## Values of mean nearest-neighbour distance, elastic constant C11, bulk modulus and shear modulus in crystals that contain nitrogen

Using SIESTA and BLYP, we obtained the mean nearest-neighbour distance, elastic constant C11, bulk modulus and shear modulus of 8 crystals that contain nitrogen, listed in the table that follows.

| crystal | structure | mean nearest-neighbour distance (Å) | C11 (GPa) | bulk modulus (GPa) | shear modulus (GPa) |
|---|---|---|---|---|---|
| Mg3ZnN | Pm-3m | 2.3398 | 128.77 | 73.94 | 50.99 |
| MgZrN2 | P3m1 | 2.1250 | 271.69 | 146.75 | 61.82 |
| AlB2PN2 | P3m1 | 1.6818 | 297.14 | 179.51 | 102.26 |
| AlN | wurtzite | 1.9205 | 365.74 | 181.21 | 127.16 |
| Si3N4 | P6_3/m | 1.7631 | 390.89 | 219.52 | 123.18 |
| ZrN | rock salt | 2.3282 | 480.90 | 231.93 | 140.03 |
| TiN | rock salt | 2.1532 | 517.24 | 260.89 | 172.73 |
| NbN | rock salt | 2.2444 | 538.87 | 275.69 | 105.34 |

Sorting the crystals by elastic constant C11 gives exactly the same order as sorting them by bulk modulus, with no exceptions. The elastic constant C11 ranges from 128.77 GPa for Mg3ZnN to 538.87 GPa for NbN.